### A comparison of effective hole mass and minimum direct gap across crystals of four elements

Calculations with mBJ in VASP provide the effective hole mass and minimum direct gap of the 14 crystals of four elements shown in the table below. Relaxation of the crystal structures was carried out in advance with r2SCAN. Of the quantities listed, only the mean atomic mass is independent of the calculations, since it is fixed by the formula.

| crystal | structure | hole mass (mₑ) | minimum direct gap (eV) | mean atomic mass (u) |
|---|---|---|---|---|
| Sc2Al3B3N8 | Pm | 1.45 | 3.149 | 19.7 |
| Sc2AsPO8 | I-4m2 | 4.06 | 5.583 | 27.0 |
| LuScSi2O7 | C2/c | 2.70 | 5.511 | 35.3 |
| ScTi2AuO6 | I-42m | 1.36 | 1.299 | 43.4 |
| NbAlSn2O6 | Amm2 | 0.62 | 1.747 | 45.3 |
| Zn2BeSeS2 | I-4m2 | 0.53 | 3.755 | 47.1 |
| Mg4Te2SeS | P3m1 | 0.66 | 2.863 | 57.9 |
| CaHf2SnO6 | Amm2 | 0.90 | 3.996 | 61.2 |
| SrCaPt2O6 | P-6m2 | 2.11 | 3.111 | 61.4 |
| BaSr2Hf3O9 | P-3m1 | 1.51 | 5.383 | 66.1 |
| Zn4Te2SeS | P3m1 | 0.40 | 1.773 | 78.5 |
| LiTa2AgSe6 | R3 | 0.81 | 1.073 | 95.1 |
| ZrHf2SnSe8 | I-42m | 0.56 | 1.210 | 99.9 |
| Cd2Hg2SeS3 | P3m1 | 0.37 | 1.195 | 100.1 |

As a rule, though with some exceptions, the crystals with a larger effective hole mass are also those with a larger minimum direct gap. ScTi2AuO6 departs from this tendency. Its effective hole mass is larger than that of Zn2BeSeS2 (1.36 mₑ against 0.53 mₑ), yet its minimum direct gap is smaller (1.299 eV against 3.755 eV). Of the crystals listed, Sc2AsPO8 has the largest effective hole mass, at 4.06 mₑ, and Cd2Hg2SeS3 the smallest effective hole mass, at 0.37 mₑ.